**Values of effective electron mass, transverse speed of sound, longitudinal speed of sound and formation energy for crystals that contain titanium**

For each of 11 crystals that contain titanium, the table gives the effective electron mass, transverse speed of sound, longitudinal speed of sound and formation energy as calculated with r2SCAN in VASP.

```
crystal     structure  electron mass (mₑ)  transverse speed of sound (km/s)  longitudinal speed of sound (km/s)  formation energy (eV/atom)
SrCaTi2O6       Fm-3m               0.593                               5.1                                 8.8                       -3.46
Ba2ZrTiO6       Fm-3m               0.662                               4.2                                 7.2                       -3.56
Ba2TiPbO6        P4mm               0.409                               3.3                                 5.7                       -2.67
Ti2SiGeO8       I-4m2               3.590                               4.6                                 9.0                       -2.77
Ba2TiSnO6        P4mm               0.518                               3.9                                 6.5                       -2.96
Ba2HfTiO6        P4mm               0.721                               3.8                                 6.4                       -3.60
TiO2            Fd-3m               0.970                               4.7                                 7.9                       -3.22
TiSiO4           Cmmm               0.918                               6.2                                10.7                       -3.08
Ba2TiPbO6       Fm-3m               0.368                               3.5                                 6.1                       -2.70
TiCdCu2Se4      I-42m               0.862                               1.8                                 4.1                       -0.70
TiPbBi2O6          R3               0.939                               1.2                                 3.4                       -1.87
```

No crystal in the table exceeds TiSiO4 in longitudinal speed of sound (10.7 km/s), and none falls below TiPbBi2O6 (3.4 km/s). Crystals with a higher longitudinal speed of sound tend to have a higher transverse speed of sound. A deviation: Ti2SiGeO8 has longitudinal speed of sound 9.0 km/s and transverse speed of sound 4.6 km/s, while SrCaTi2O6 has longitudinal speed of sound 8.8 km/s and transverse speed of sound 5.1 km/s. Although the longitudinal speed of sound of Ti2SiGeO8 is higher, its transverse speed of sound is lower. The 3 crystals that contain lead have a mean longitudinal speed of sound of 5.1 km/s, the remaining ones 7.6 km/s.